Volume per atom, Young's modulus, formation energy and minimum optical phonon frequency of crystals of three elements

The table lists volume per atom, Young's modulus, formation energy and minimum optical phonon frequency for 11 crystals of three elements. All values were calculated with PBEsol in the unnamed plane-wave code.

| crystal | structure | volume per atom (Å³) | Young's modulus (GPa) | formation energy (eV/atom) | min. optical phonon at Γ (cm⁻¹) |
|---|---|---|---|---|---|
| ZrTi5N6 | C2/m | 9.752 | 462.4 | −1.89 | 165.9 |
| SbPO4 | Cmmm | 10.818 | 189.1 | −1.38 | 83.7 |
| Zr5HfN6 | C2/m | 11.726 | 405.9 | −1.93 | 125.1 |
| NbAsO4 | P-1 | 13.430 | 88.5 | −2.08 | 68.5 |
| Ti2CrPt | Heusler | 14.157 | 205.9 | −0.54 | 207.2 |
| Ni3Sn2Bi2 | C2/m | 18.922 | 105.0 | −0.12 | 77.5 |
| Al2TeC | R3m | 18.954 | 83.8 | 0.07 | 107.9 |
| ThRu2Sn2 | I4/mmm | 21.100 | 81.6 | −0.30 | 36.9 |
| LiGaSe2 | I-42d | 23.005 | 44.6 | −0.89 | 66.5 |
| GaInSe3 | P6_3/mmc | 24.573 | 45.8 | −0.37 | −119.2 |
| AlInTe2 | I4/mcm | 28.893 | 46.3 | −0.35 | −34.5 |

The Young's modulus is highest for ZrTi5N6 (462.4 GPa) and lowest for LiGaSe2 (44.6 GPa). Crystals with a larger volume per atom mostly have a lower Young's modulus. Compare AlInTe2 with LiGaSe2. The volume per atom is 28.893 Å³ for AlInTe2 and 23.005 Å³ for LiGaSe2, so it is larger for AlInTe2. The Young's modulus is 46.3 GPa for AlInTe2 and 44.6 GPa for LiGaSe2, which is higher for AlInTe2.

An imaginary phonon frequency is reported here with a negative sign. Such a frequency marks the structure as unstable in this form.